**Density of states near the Fermi level and Fermi velocity across a set of crystals of the CsCl type**

Using VASP with HSE06, I calculated the density of states near the Fermi level and Fermi velocity of 14 crystals of the CsCl type, as listed below. All structures had been relaxed with r2SCAN first, and the calculations here were done on those. I took the mean atomic mass directly from the formula, as it did not come out of the calculations.

```
crystal,DOS within 0.2 eV of the Fermi level (states/eV per atom),mean atomic mass (u),mean Fermi velocity (×10⁵ m/s)
MnSi,0.67,41.5,6.0
CuSi,0.31,45.8,14.4
VCr,0.68,51.5,6.8
CdO,0.17,64.2,1.4
VMo,0.50,73.4,8.7
YAs,0.28,81.9,4.6
HgO,0.29,108.3,2.0
AlPt,0.26,111.0,13.0
TiPt,0.89,121.5,5.4
CuPt,0.39,129.3,7.8
GaPt,0.31,132.4,11.2
NbPt,1.04,144.0,5.7
AgPt,0.38,151.5,7.8
AuSn,0.36,157.8,14.9
```

The density of states near the Fermi level did not follow the mean atomic mass in any clear way here.